For 12 crystals of two elements, the table lists band gaps. These are calculated values, obtained with PBEsol in ABINIT. I should mention that the crystal structures were relaxed beforehand with PBE, not with the method used here. The mean atomic masses come straight from the chemical formulae rather than from the calculations.

| crystal | band gap (eV) | mean atomic mass (u) |
|---|---|---|
| NbAl5 (P6_322) | 0.00 | 38.0 |
| TaC (P6_3/mmc) | 0.00 | 96.5 |
| PtIr (P4/mmm) | 0.00 | 193.7 |
| PbTe (CsCl type) | 0.00 | 167.4 |
| ZrS2 (I4_1/amd) | 0.31 | 51.8 |
| SnO2 (Pa-3) | 0.49 | 50.2 |
| AgBr (rock salt) | 0.52 | 93.9 |
| AgCl (rock salt) | 0.75 | 71.7 |
| CdS (wurtzite) | 0.97 | 72.2 |
| TiO2 (rutile) | 1.81 | 26.6 |
| CO2 (P6_322) | 5.47 | 14.7 |
| SiO2 (C222_1) | 5.49 | 20.0 |

Averaged over the 4 crystals that contain oxygen, the band gap is 3.31 eV. For the others it is 0.32 eV. If you compare two crystals, the one with the larger band gap usually has the lower mean atomic mass. The trend breaks down for AgBr and NbAl5. Although AgBr has the larger band gap of the two (0.52 eV and 0.00 eV), its mean atomic mass is higher than that of NbAl5 (93.9 u and 38.0 u).